# Results for point defects in crystals that contain antimony: density of states near the Fermi level and defect formation energy

The table lists the density of states near the Fermi level and defect formation energy of 10 point defects in crystals that contain antimony, calculated with PBEsol in Quantum ESPRESSO 7.5.

```
crystal,crystal structure,defect,DOS within 0.4 eV of the Fermi level (states/eV per atom),defect formation energy (eV)
Fe4SbAs,P4mm,"Sb-on-As antisite, cell of 24 atoms",0.98,0.4
PdSb,NiAs type,"Sb-on-Pd antisite, cell of 32 atoms",0.45,1.3
PdSbSe,P2_13,"Se vacancy, cell of 23 atoms",0.42,1.9
Sb,R-3m,"N interstitial, −2% biaxial strain in the (0001) plane, cell of 33 atoms",0.31,1.8
GaBSb2,R3m,"Sb vacancy (next to 1 B and 3 Ga), cell of 27 atoms",0.20,1.0
CaZn2Sb2,P-3m1,"Zn vacancy, cell of 29 atoms",0.20,0.9
GaInSbP,R3m,"In interstitial, cell of 29 atoms",0.17,0.9
Ga3Sb2As,P3m1,"Ga interstitial, cell of 25 atoms",0.13,1.5
AlGaSbP,R3m,"Sb-on-Al antisite, cell of 28 atoms",0.12,2.0
Na2Zn2SbAs,P4mm,"Sb-on-As antisite, cell of 24 atoms",0.08,0.3
```

Knowing the defect formation energy of a crystal in this table says little about its density of states near the Fermi level. The energies refer to neutral defects, with the pure elements as the source and sink of atoms.